This table contains 12 films with (11-20) faces. Their ionisation energy, surface energy and electron affinity were computed with PBE in GPAW.

```
crystal            crystal structure   film  ionisation energy (eV)  surface energy (J/m²)  electron affinity (eV)
ZnHgTeSe(11-20)                  R3m  4.4 Å                     5.5                   0.06                     3.7
HgZnTe2(11-20)                   R3m  9.0 Å                     5.2                   0.14                     4.1
NaCaLaI6(11-20)                 P312  7.9 Å                     6.3                   0.14                     3.9
CsNaCl2(11-20)                  R-3m  6.7 Å                     5.5                   0.15                     1.5
Zn2TeSe(11-20)                   R3m  6.3 Å                     5.5                   0.27                     3.7
InCuSeS(11-20)                   R3m  8.0 Å                     4.8                   0.27                     4.4
AlInAs2(11-20)                   R3m  4.2 Å                     5.4                   0.44                     3.6
Al2InAs3(11-20)                 P3m1  4.2 Å                     5.5                   0.47                     3.6
Al2SbP(11-20)                    R3m  6.2 Å                     5.1                   0.62                     5.0
Si3Ge2SnC2(11-20)               P3m1  7.3 Å                     4.3                   0.72                     4.2
B2SbP(11-20)                    P3m1  6.9 Å                     4.8                   0.82                     4.3
MgSiO3(11-20)                    R-3  4.8 Å                     6.6                   1.16                     3.0
```

As a rule, crystals whose electron affinity is larger have a lower ionisation energy. One departure is seen for NaCaLaI6(11-20), whose electron affinity of 3.9 eV is larger than the 3.6 eV of AlInAs2(11-20), while its ionisation energy of 6.3 eV is higher than the 5.4 eV of AlInAs2(11-20). Among the crystals listed, Al2SbP(11-20) has the largest electron affinity, at 5.0 eV, and CsNaCl2(11-20) the smallest, at 1.5 eV.